### Calculated formation energy, lattice parameter a and minimum direct gap of crystals with the zinc-blende structure

Below are the formation energy, lattice parameter a and minimum direct gap of 10 crystals with the zinc-blende structure. These were computed, not measured. We used r2SCAN+rVV10 as run in VASP.

```
crystal,formation energy (eV/atom),a (Å),minimum direct gap (eV)
BN,-1.427,3.6106,9.54
BeS,-1.281,4.8633,6.23
ZnS,-1.015,5.3684,2.72
ZnSe,-0.824,5.6460,1.87
AlP,-0.732,5.4634,3.95
TlI,-0.703,7.8052,2.99
GaSb,-0.200,6.1096,0.47
PbTe,-0.190,7.2399,1.31
SiSn,0.160,6.0102,1.07
TiGe,0.366,5.8031,0.44
```

Formation energy and minimum direct gap tended to move in opposite directions. A higher formation energy usually came with a smaller minimum direct gap. AlP went against this. Its formation energy was higher than that of ZnS (-0.732 eV/atom against -1.015 eV/atom). Yet its minimum direct gap was larger: 3.95 eV against 2.72 eV. The largest minimum direct gap belonged to BN. It came to 9.54 eV. The smallest belonged to TiGe, at 0.44 eV.